This brief covers 8 point defects in crystals that contain magnesium. For each, it gives defect formation energy and gap between filled and empty levels. The values come from LDA calculations run in VASP.

| crystal | crystal structure | defect | defect formation energy (eV) | gap between filled and empty levels (eV) |
|---|---|---|---|---|
| Mg2SiGeN4 | Pc | Si-on-Ge antisite, cell of 32 atoms | -2.462 | 3.64 |
| Mg3Zn2O5 | C2/m | O vacancy (next to 5 Mg and 1 Zn), cell of 29 atoms | 6.651 | 2.39 |
| Mg2ZnO3 | P2_1/m | O vacancy (next to 5 Mg and 1 Zn), cell of 23 atoms | 6.655 | 2.15 |
| MgSn2O4 | Imma | O vacancy (3-fold site), cell of 27 atoms | 3.911 | 0.60 |
| MgZnO2 | P3m1 | Li interstitial, +1.5% biaxial strain in the (0001) plane, cell of 37 atoms | 0.381 | 0.00 |
| MgGaInO4 | R3m | Ga interstitial, cell of 29 atoms | 4.524 | 0.00 |
| MgHgSe2 | Cm | Mg vacancy, +2% biaxial strain in the (10-10) plane, cell of 35 atoms | 4.537 | 0.00 |
| MgTe | zinc blende | Li interstitial, cell of 33 atoms | 0.537 | 0.00 |

The defect formation energy spans from -2.462 eV for the Si-on-Ge antisite in Mg2SiGeN4 to 6.655 eV for the O vacancy in Mg2ZnO3. In this set, the gap between filled and empty levels does not follow the defect formation energy in any clear way. Mean defect formation energy: 4.424 eV for the 5 crystals that contain oxygen, 0.871 eV for all others. The defects carry no charge. The energies assume atoms are exchanged with the pure elements.